# Crystals of space group I-42m and their calculated band gap, volume per atom and density

We calculated the band gap, volume per atom and density of 8 crystals of space group I-42m with r2SCAN, using VASP 6.6.1, and the results are collected in the following table.

```
crystal     band gap (eV)  volume per atom (Å³)  density (g/cm³)
In2CdSnP4            0.90                  25.6             4.74
Ga4SbAs2P            0.90                  23.5             5.14
CaCu2GeTe4           0.80                  30.4             5.12
MgIn2SnAs4           0.59                  28.0             4.98
MgAg2SnS4            0.97                  23.8             4.24
AlGaBi2Sb4           0.00                  36.0             5.78
Mg4SnPbP4            0.00                  21.5             4.22
ZnCu2GeS4            0.79                  18.5             4.41
```

The data suggest that the volume per atom is generally larger in crystals whose density is higher. An exception is Ga4SbAs2P: its density (5.14 g/cm³) is higher than that of In2CdSnP4 (4.74 g/cm³), yet its volume per atom (23.5 Å³) is smaller than that of In2CdSnP4 (25.6 Å³). Expressed in u and Å³, the mean atomic mass and the volume per atom give the density as their quotient, which becomes a value in g/cm³ after multiplication by 1.6605.